Calculated volume per atom, elastic constant C44, bulk modulus and maximum zone-centre phonon frequency without LO shift of crystals that contain cadmium

Calculations with MACE-MPA-0 in MACE give the volume per atom, elastic constant C44, bulk modulus and maximum zone-centre phonon frequency without LO shift of the 7 crystals that contain cadmium listed below.

| crystal | structure | volume per atom (Å³) | C44 (GPa) | bulk modulus (GPa) | max. phonon at Γ, no LO shift (cm⁻¹) |
|---|---|---|---|---|---|
| Hf4Cd3SnO12 | Im-3 | 13.10 | 69.1 | 175.4 | 731 |
| MgAlGa3CdO8 | R3m | 11.08 | 58.0 | 159.2 | 720 |
| Zn3CdO4 | P4/mmm | 11.16 | 60.5 | 153.6 | 495 |
| ScIn3Cd2O8 | R-3m | 14.21 | 39.5 | 128.3 | 574 |
| CaZn5CdCo5 | P3m1 | 15.13 | 37.5 | 90.5 | 296 |
| Cd7Se2S5 | R3m | 27.38 | 11.8 | 47.3 | 271 |
| MgZn2CdTe4 | P3m1 | 32.76 | 13.1 | 39.8 | 248 |

Hf4Cd3SnO12 has the highest bulk modulus in the table, 175.4 GPa, and MgZn2CdTe4 has the lowest, at 39.8 GPa. There is a tendency for the bulk modulus to be higher in crystals whose maximum zone-centre phonon frequency without LO shift is higher. The tendency does not hold for ScIn3Cd2O8 and Zn3CdO4. The maximum zone-centre phonon frequency without LO shift of ScIn3Cd2O8 is higher (574 cm⁻¹ against 495 cm⁻¹), but its bulk modulus is lower (128.3 GPa against 153.6 GPa). The 4 crystals that contain oxygen have a mean bulk modulus of 154.1 GPa, the others one of 59.2 GPa.